Calculated minimum optical phonon frequency and lattice parameter a, crystals of space group P-43m

For 6 crystals of space group P-43m, the minimum optical phonon frequency and lattice parameter a were calculated with rev-vdW-DF2 using VASP. The results are tabulated below.

| crystal | min. optical phonon at Γ (cm⁻¹) | a (Å) |
|---|---|---|
| Ga4As | −53.4 | 4.80 |
| ZrI4 | 37.0 | 6.15 |
| Ga4C | 37.6 | 4.34 |
| SnI4 | 41.0 | 6.07 |
| SiI4 | 42.8 | 6.00 |
| GeI4 | 44.0 | 6.00 |

ZrI4 came out with the largest lattice parameter a (6.15 Å), while Ga4C had the smallest lattice parameter a (4.34 Å). No clear relation between the lattice parameter a and the minimum optical phonon frequency was seen in this table.

In the phonon table, a minus sign marked an imaginary frequency. A structure with such a frequency was not stable in this form.